The table reports defect formation energy and outward shift of the neighbours for 17 point defects in crystals that contain manganese. These values were not measured but calculated, with MACE-MPA-0 in MACE.

<table>
<tr><th>crystal</th><th>crystal structure</th><th>defect</th><th>defect formation energy (eV)</th><th>mean outward shift of neighbours (Å)</th></tr>
<tr><td>MnGa4</td><td>Im-3m</td><td>Ga-on-Mn antisite, cell of 30 atoms</td><td>3.3</td><td>0.075</td></tr>
<tr><td>HfMnBe24</td><td>C2/m</td><td>Be vacancy (site 1 of 10), cell of 25 atoms</td><td>1.9</td><td>-0.019</td></tr>
<tr><td>Mn2Fe2Co</td><td>I4mm</td><td>Mn vacancy (next to 4 Co and 4 Fe), cell of 24 atoms</td><td>1.9</td><td>-0.127</td></tr>
<tr><td>CsMn2P2</td><td>I4/mmm</td><td>Mn vacancy, cell of 24 atoms</td><td>1.8</td><td>-0.012</td></tr>
<tr><td>MnNi3</td><td>Cu3Au type</td><td>Mn vacancy, cell of 31 atoms</td><td>1.6</td><td>-0.037</td></tr>
<tr><td>Mn3Si</td><td>Fm-3m</td><td>Mn vacancy (next to 8 Mn), cell of 31 atoms</td><td>1.6</td><td>-0.015</td></tr>
<tr><td>Mn2CoSi</td><td>F-43m</td><td>Co vacancy, cell of 31 atoms</td><td>1.4</td><td>-0.144</td></tr>
<tr><td>MnAuSn</td><td>half-Heusler</td><td>Au vacancy, cell of 23 atoms</td><td>1.2</td><td>-0.201</td></tr>
<tr><td>MnAl4Cu</td><td>I422</td><td>Mn-on-Al antisite, cell of 24 atoms</td><td>0.8</td><td>-0.019</td></tr>
<tr><td>MnZn</td><td>CsCl type</td><td>Mn vacancy, cell of 31 atoms</td><td>0.6</td><td>-0.139</td></tr>
<tr><td>Mn2ZnSe4</td><td>spinel</td><td>Mn-on-Zn antisite, cell of 28 atoms</td><td>0.4</td><td>-0.016</td></tr>
<tr><td>MnAlFe2</td><td>Heusler</td><td>Fe-on-Mn antisite, cell of 32 atoms</td><td>0.2</td><td>-0.009</td></tr>
<tr><td>MnB2</td><td>P6/mmm</td><td>B vacancy, cell of 23 atoms</td><td>0.1</td><td>-0.077</td></tr>
<tr><td>Ta3Mn3Sb2</td><td>Pmm2</td><td>Ta-on-Sb antisite (site 1 of 2), cell of 32 atoms</td><td>0.1</td><td>-0.057</td></tr>
<tr><td>MnCuAs</td><td>P4/nmm</td><td>Mn vacancy, cell of 23 atoms</td><td>-0.1</td><td>-0.011</td></tr>
<tr><td>MnS</td><td>R-3m</td><td>Mn vacancy, cell of 27 atoms</td><td>-0.3</td><td>0.101</td></tr>
<tr><td>MnHg</td><td>CsCl type</td><td>Mn vacancy, cell of 31 atoms</td><td>-0.3</td><td>-0.109</td></tr>
</table>

A clear correlation between outward shift of the neighbours and defect formation energy is not found in the present data.

The defect energies are stated for neutral defects, with atoms exchanged with the pure elements.